Calculated density of states near the Fermi level and maximum shift of a host atom for point defects in crystals that contain ruthenium

Below are the density of states near the Fermi level and maximum shift of a host atom for 20 point defects in crystals that contain ruthenium. All values come from PBEsol calculations that I ran in the unnamed code.

```
crystal	crystal structure	defect	DOS within 0.4 eV of the Fermi level (states/eV per atom)	max. shift of a host atom (Å)
Al3Ru4Mo	I4/mmm	Ru-on-Mo antisite, cell of 32 atoms	0.592	0.0
RuW	WC type	W-on-Ru antisite, cell of 36 atoms	0.913	0.0
Nb3Ru	P4/mmm	Ru-on-Nb antisite (next to 4 Nb and 4 Ru), cell of 32 atoms	0.704	0.0
Al3Rh2Ru	P4/mmm	Ru-on-Al antisite (14-fold site), cell of 24 atoms	0.438	0.1
ZnPdRuPb	P4mm	Zn-on-Pb antisite, cell of 32 atoms	0.501	0.1
V15Ru	Pm-3m	V vacancy (site 3 of 4), cell of 31 atoms	1.366	0.1
RuB2	Pmmn	Ru vacancy, cell of 23 atoms	0.264	0.1
CoRuSi2	P2_1	Co vacancy, cell of 31 atoms	0.531	0.1
NiRuSi	Pm	Si vacancy (site 2 of 4), cell of 23 atoms	0.820	0.2
Co3Ru2Si5	P4/mmm	Co-on-Si antisite (site 3 of 3), cell of 40 atoms	0.582	0.2
Ni2RuSi6	Immm	Ru interstitial, cell of 37 atoms	0.233	0.2
ThRu2	I4_1/amd	Ru-on-Th antisite, +1% biaxial strain in the (001) plane, cell of 24 atoms	1.213	0.2
RuO2	Pa-3	Ru vacancy, cell of 23 atoms	0.624	0.2
RuMo2N3	Cmc2_1	Mo vacancy (site 2 of 2), cell of 35 atoms	0.537	0.3
RuWO4	P-42_1m	W vacancy, cell of 23 atoms	0.336	0.3
BaSrRu2O6	Amm2	Ru interstitial, cell of 31 atoms	0.437	0.5
ThRu3B2	P6/mmm	Ru-on-B antisite, cell of 36 atoms	0.642	0.5
RuWN	P4/nmm	Ru vacancy, cell of 23 atoms	0.671	0.7
Ru	fcc	Ru interstitial, cell of 37 atoms	0.969	1.1
LaRu4P12	Im-3	Xe interstitial, cell of 35 atoms	0.151	1.3
```

Maximum shift of a host atom and density of states near the Fermi level do not appear to be related in any obvious way here.